Poisson's ratio, Debye temperature and mean nearest-neighbour distance of crystals that contain tungsten

I calculated the Poisson's ratio, Debye temperature and mean nearest-neighbour distance of 11 crystals that contain tungsten with EAM in LAMMPS 22 Jul 2025, and the results are in the table below.

| crystal | Poisson's ratio | elastic Debye temperature (K) | mean nearest-neighbour distance (Å) |
|---|---|---|---|
| W5Mo3 (R32) | 0.302 | 378.69 | 2.625 |
| NiPt2W (P4/mmm) | 0.404 | 219.27 | 2.678 |
| CoW7 (Im-3m) | 0.279 | 370.16 | 2.724 |
| W5Mo3 (P2) | 0.290 | 401.21 | 2.736 |
| TaW3Mo (Fmm2) | 0.300 | 359.63 | 2.741 |
| TaW2Mo (Cmm2) | 0.304 | 355.44 | 2.742 |
| Ta2W2Mo3 (C2/m) | 0.306 | 363.77 | 2.744 |
| AgW4 (I4/mmm) | 0.309 | 336.88 | 2.756 |
| Ta3W5 (Pmmm) | 0.306 | 329.26 | 2.767 |
| Ta5W3 (Cmm2) | 0.323 | 295.52 | 2.777 |
| Pd4W (I4/m) | 0.397 | 222.22 | 2.784 |

Looking down the columns, the crystals with the higher Debye temperature usually have the lower Poisson's ratio. This does not hold for Ta2W2Mo3 and TaW2Mo. Although Ta2W2Mo3 has a higher Debye temperature, 363.77 K against 355.44 K, its Poisson's ratio of 0.306 is higher than the 0.304 of TaW2Mo. Of all the crystals here, NiPt2W has the highest Poisson's ratio (0.404), while CoW7 has the lowest (0.279).